### Computed values of density and volume per atom across crystals that contain oxygen

For 18 crystals that contain oxygen, the density and volume per atom were calculated with MACE-MPA-0 using MACE 0.3.16. The results are collected in the following table.

| crystal | structure | density (g/cm³) | volume per atom (Å³) |
|---|---|---|---|
| Ge2Bi2O7 | Fd-3m | 8.32 | 12.25 |
| Rb3AuO | Pm-3m | 4.57 | 34.08 |
| Cs2ScTa2O8 | P4/mmm | 5.88 | 17.40 |
| LuYSc2O6 | Pm | 5.50 | 13.58 |
| La2VFeO6 | P4/mmm | 6.44 | 12.40 |
| Mg3Zn5O8 | P3m1 | 4.45 | 12.30 |
| IrMoO5 | Amm2 | 6.41 | 13.62 |
| CaZrTiPbO6 | P4mm | 5.81 | 13.79 |
| BaSrTiRuO6 | P4/nmm | 6.06 | 12.88 |
| Ti2O3 | R-3c | 4.52 | 10.56 |
| LaY2NbO7 | Cmcm | 5.61 | 14.04 |
| RbAlO2 | Pna2_1 | 3.68 | 16.31 |
| BaO | NiAs type | 5.88 | 21.63 |
| HfSiSn2O8 | C2 | 3.60 | 21.97 |
| LaTi2TaO8 | I-4m2 | 5.59 | 13.45 |
| LaNbPb2O6 | C2/m | 7.74 | 15.91 |
| CaRu2SnO6 | R32 | 6.37 | 11.91 |
| LaBiO4 | C2/c | 7.47 | 15.26 |

The density and the volume per atom do not appear to be related in any systematic way here. The density of a crystal is its mean atomic mass divided by its volume per atom. If the mass is expressed in u and the volume in Å³, the conversion to g/cm³ requires a factor of 1.6605. With a density of 4.57 g/cm³, Rb3AuO is close to Ti2O3 (4.52 g/cm³). Their volumes per atom, however, are clearly different: 34.08 Å³ for Rb3AuO and 10.56 Å³ for Ti2O3.